### Computed net spin moments per atom for crystals that contain oxygen

In the unnamed code, with r2SCAN, the net spin moments per atom were calculated for 10 crystals that contain oxygen, and the table reports the results. From the formula alone follows the mean atomic mass, which is therefore not a calculated quantity.

```
crystal     structure  net moment per atom (μB)  mean atomic mass (u)
Ba2Mn2As2O   P6_3/mmc                      1.43                  78.6
CaCo2O6         P-31m                      0.44                  28.2
ZrHfMo2O8        C222                      0.33                  49.1
Zn7CuO8          Amm2                      0.06                  40.6
Sr3NiO4         Pm-3m                      0.25                  48.2
Li2CuO2          Immm                      0.20                  21.9
CuPb2TeO6        I4/m                      0.10                  70.2
TiNbO4        P-42_1m                      0.17                  34.1
BaHfV2O7         Imma                      0.18                  48.2
TiNi4SnO8       F-43m                      0.57                  37.8
```

Of all entries, Ba2Mn2As2O shows the largest net spin moment per atom and Zn7CuO8 the smallest, with 1.43 μB and 0.06 μB respectively. In this table, the mean atomic mass and the net spin moment per atom show no clear relation. The 3 crystals that contain copper have a mean net spin moment per atom of 0.12 μB, the others one of 0.48 μB.